### Results for crystals of space group Cm: mean nearest-neighbour distance and formation energy

Listed below are 14 crystals of space group Cm together with their mean nearest-neighbour distance and formation energy. Each value is the result of an LDA calculation performed in SIESTA.

```
crystal,mean nearest-neighbour distance (Å),formation energy (eV/atom)
MgPb3Se2S2,2.78,-0.826
BiSb2AsTe4S2,2.76,-0.188
Al4InSb5,2.66,-0.141
Ge3SnS4,2.63,-0.473
GaInTeSe,2.60,-0.391
Ga4As3P,2.40,-0.333
AlGa5As2P4,2.36,-0.405
Zn4TeS3,2.35,-0.609
Mg4GeSnSe4O4,2.07,-1.530
VWMo2SO7,2.01,-2.197
Ti4Pb2ClO9F,1.99,-3.008
Al4AsN3,1.96,-1.199
MgZn6CdO8,1.96,-1.817
MgZnSi2O6,1.69,-2.847
```

A higher formation energy mostly goes together with a larger mean nearest-neighbour distance in this table. One departure from the trend concerns Ga4As3P and MgPb3Se2S2. With a formation energy of -0.333 eV/atom, Ga4As3P lies above MgPb3Se2S2 at -0.826 eV/atom, but its mean nearest-neighbour distance, 2.40 Å, is smaller than that of MgPb3Se2S2, 2.78 Å.

At the two ends of the range in formation energy are Ti4Pb2ClO9F, with -3.008 eV/atom, and Al4InSb5, with -0.141 eV/atom. For the 5 crystals that contain oxygen, the formation energy averages -2.280 eV/atom. The corresponding figure for the other crystals is -0.507 eV/atom.